Table of electron affinity, band gap and ionisation energy: sheets that contain sulfur

The table lists the electron affinity, band gap and ionisation energy of 9 sheets that contain sulfur, calculated with PBEsol in ABINIT 10.8.3.

```
crystal     electron affinity (eV)  band gap (eV)  ionisation energy (eV)
HfSnS4                       6.269            0.3                    6.52
ZrS2                         5.959            0.9                    6.85
Hf2TiS6                      5.597            0.5                    6.09
GeSnS4                       5.540            0.9                    6.47
ZrHf4TiS12                   5.498            0.7                    6.21
ZrHf2S6                      5.273            1.1                    6.32
VReS4                        4.404            1.3                    5.72
GeS2                         4.174            1.4                    5.58
SiS2                         3.946            1.6                    5.51
```

Crystals with a higher ionisation energy mostly have a larger electron affinity as well. Compare ZrHf2S6 with Hf2TiS6: the ionisation energy is 6.32 eV against 6.09 eV, while the electron affinity is 5.273 eV against 5.597 eV, so ZrHf2S6 has the smaller electron affinity despite the higher ionisation energy. For the rest of the table the mean ionisation energy is 5.98 eV, compared with 6.46 eV for the 3 crystals that contain zirconium.